### The longitudinal speed of sound, shear modulus and Poisson's ratio of some crystals that contain copper

Below are 7 crystals that contain copper. Their longitudinal speed of sound, shear modulus and Poisson's ratio come from calculations with MACE-MPA-0 in MACE. Unlike the other columns, the mean atomic mass is not calculated. It is taken from the formula.

| crystal | structure | longitudinal speed of sound (km/s) | mean atomic mass (u) | shear modulus (GPa) | Poisson's ratio |
|---|---|---|---|---|---|
| Co3Cu | Cmmm | 5.97 | 60.09 | 91.00 | 0.300 |
| Ni2CuO3 | Cmmm | 6.97 | 38.15 | 91.99 | 0.301 |
| ScAlCu2O4 | C2/m | 6.99 | 32.88 | 59.15 | 0.325 |
| AlCuSn2O6 | R3 | 6.36 | 42.39 | 64.77 | 0.327 |
| Zr2FeCuO6 | R3 | 6.34 | 39.78 | 49.39 | 0.353 |
| InCuSn2 | P-6m2 | 3.01 | 103.95 | 11.83 | 0.386 |
| ZnCu2PbTe4 | Aem2 | 2.75 | 113.76 | 8.31 | 0.391 |

The highest shear modulus belongs to Ni2CuO3, with 91.99 GPa. The lowest shear modulus belongs to ZnCu2PbTe4, with 8.31 GPa. There is a trend in the table. Crystals with a higher Poisson's ratio tend to have a lower shear modulus. Compare Ni2CuO3 with Co3Cu. The Poisson's ratio is higher for Ni2CuO3 (0.301) than for Co3Cu (0.300). But the shear modulus of Ni2CuO3 (91.99 GPa) is higher than that of Co3Cu (91.00 GPa).